Here we look at 12 crystals of two elements. Their volume per atom and density, given in the table, come from calculations with PBEsol carried out in the unnamed code. Note that the column for the mean atomic mass comes from the formula alone and not from the calculations.

| crystal | structure | volume per atom (Å³) | density (g/cm³) | mean atomic mass (u) |
|---|---|---|---|---|
| Zr3Cd2 | P4/mmm | 30.9 | 5.4 | 99.7 |
| CdSe | P6_3/mmc | 26.8 | 5.9 | 95.7 |
| NiCl3 | P6_3/mcm | 22.1 | 3.1 | 41.3 |
| Ge2Sn | Fddd | 21.1 | 6.9 | 88.0 |
| ZnCd | CsCl type | 17.9 | 8.2 | 88.9 |
| W3Si | Im-3m | 17.1 | 14.1 | 144.9 |
| NbCr2 | cubic Laves | 13.5 | 8.1 | 65.6 |
| ZrO3 | P2_1/m | 12.1 | 4.8 | 34.8 |
| AlNi | P4/mmm | 11.7 | 6.1 | 42.8 |
| Co2Si | P6_3/mmc | 10.3 | 7.8 | 48.7 |
| GeH2 | I4/mmm | 9.2 | 4.5 | 24.9 |
| SiC | rock salt | 8.2 | 4.0 | 20.0 |

Broadly speaking, the crystals with a higher mean atomic mass are also those with a larger volume per atom, though the link is a tendency rather than a rule. W3Si and NiCl3 go against this tendency. W3Si has the higher mean atomic mass (144.9 u against 41.3 u), yet its volume per atom is smaller: 17.1 Å³ against 22.1 Å³.